**Computed volume per atom and minimum optical phonon frequency for a set of crystals that contain tin**

The table lists the volume per atom and minimum optical phonon frequency of 7 crystals that contain tin. All values were calculated with SevenNet-0 in SevenNet.

<table>
<tr><th>crystal</th><th>volume per atom (Å³)</th><th>min. optical phonon at Γ (cm⁻¹)</th></tr>
<tr><td>SnSiO4 (I4_1md)</td><td>10.289</td><td>−153</td></tr>
<tr><td>Sr2SnO4 (I4/mmm)</td><td>15.395</td><td>75</td></tr>
<tr><td>Mg3SnO4 (Pm-3m)</td><td>12.027</td><td>−83</td></tr>
<tr><td>Si3SnO8 (Fmm2)</td><td>20.314</td><td>−129</td></tr>
<tr><td>ZrHf2SnO8 (Amm2)</td><td>11.598</td><td>−43</td></tr>
<tr><td>HfRuSnPbO6 (F-43m)</td><td>13.334</td><td>−195</td></tr>
<tr><td>SnO2 (Pbcn)</td><td>12.382</td><td>123</td></tr>
</table>

Across the table, the minimum optical phonon frequency is highest for SnO2 and lowest for HfRuSnPbO6. The two values are 123 cm⁻¹ and −195 cm⁻¹. The volume per atom varies without a clear dependence on the minimum optical phonon frequency. A negative value in the phonon table marks an imaginary frequency. Its presence means that this form of the structure is not stable.